I calculated the lattice parameter a and minimum direct gap of 8 crystals of space group Imm2 with r2SCAN+D4, using the unnamed plane-wave code, and the values are collected in the table below. The mean atomic mass is not something I calculated. It follows directly from the formula.

| crystal | a (Å) | minimum direct gap (eV) | mean atomic mass (u) |
|---|---|---|---|
| ZnCd2S3 | 4.00 | 1.8 | 64.40 |
| MgCdHg3S5 | 4.15 | 0.8 | 89.88 |
| Ga2Se2S | 3.82 | 1.9 | 65.89 |
| Ga5AsP3N | 3.75 | 0.9 | 53.05 |
| Al2Se2S | 3.81 | 2.7 | 48.79 |
| AlB3N4 | 2.63 | 3.3 | 14.43 |
| Ga2BP3 | 3.59 | 1.4 | 40.53 |
| In2Se2S | 4.09 | 1.2 | 83.93 |

As far as I can see, mean atomic mass and lattice parameter a tend to rise together here. Compare Ga2Se2S with ZnCd2S3. The mean atomic mass of Ga2Se2S is 65.89 u, that of ZnCd2S3 64.40 u, but the lattice parameter a of Ga2Se2S, 3.82 Å, is smaller than that of ZnCd2S3, 4.00 Å. The lattice parameter a ranges from 2.63 Å for AlB3N4 up to 4.15 Å for MgCdHg3S5.